Table of density of states near the Fermi level and Fermi velocity for crystals that contain oxygen

I ran SCAN calculations in VASP for 7 crystals that contain oxygen. The table gives their density of states near the Fermi level and Fermi velocity. The geometries come from an earlier relaxation with r2SCAN. That is not the method behind the values here. Unlike the other columns, the mean atomic mass is fixed by the formula.

\begin{tabular}{lrrr}
\hline
crystal & mean atomic mass (u) & DOS within 0.2 eV of the Fermi level (states/eV per atom) & mean Fermi velocity (×10⁵ m/s) \\
\hline
CuAuO2 (R-3m) & 73.1 & 0.45 & 3.5 \\
CuO (zinc blende) & 39.8 & 1.13 & 2.9 \\
CoNiO2 (R-3m) & 37.4 & 0.19 & 4.4 \\
CaCuO2 (P4/mmm) & 33.9 & 0.17 & 6.8 \\
CaNiO2 (P4/mmm) & 32.7 & 0.48 & 2.2 \\
CaMnO2 (P4/mmm) & 31.8 & 0.20 & 5.0 \\
CaCrO2 (P4/mmm) & 31.0 & 0.20 & 4.2 \\
\hline
\end{tabular}

Density of states near the Fermi level and Fermi velocity mostly move in opposite directions. Where the density of states near the Fermi level is higher, the Fermi velocity is usually lower. Against this, CuO has a higher density of states near the Fermi level than CaNiO2 (1.13 states/eV per atom against 0.48 states/eV per atom). Its Fermi velocity, 2.9 ×10⁵ m/s, is higher than that of CaNiO2, 2.2 ×10⁵ m/s.